# Crystals that contain gallium, calculated band gaps

Values of band gaps for 10 crystals that contain gallium follow. They were calculated with PBEsol in Quantum ESPRESSO 7.5. The mean atomic mass requires no calculation, only the formula.

| crystal | band gap (eV) | mean atomic mass (u) |
|---|---|---|
| Rb4Al3GaO8 (P-4m2) | 3.18 | 38.78 |
| Al4GaBi3O12 (R3) | 2.50 | 49.83 |
| Ga2S3 (C2/m) | 0.56 | 47.13 |
| GaInCu2O4 (Imm2) | 0.54 | 46.95 |
| ScGaN2 (P-3m1) | 0.48 | 35.67 |
| AlGa5P4N2 (Cm) | 0.28 | 43.96 |
| GaSb2As2P (Imm2) | 0.00 | 82.34 |
| AlGaIn2Sb3As (Amm2) | 0.00 | 95.82 |
| Mn3Ga2Co3N2 (Pmmm) | 0.00 | 50.91 |
| GaB6Sb2As5 (R3m) | 0.00 | 53.77 |

Crystals with a larger band gap mostly have a lower mean atomic mass. The trend does not hold for Al4GaBi3O12 and ScGaN2. Al4GaBi3O12 has the larger band gap, 2.50 eV against 0.48 eV, but its mean atomic mass is higher, 49.83 u against 35.67 u. For the 3 crystals that contain oxygen, the band gap averages 2.07 eV. The remaining crystals average 0.19 eV.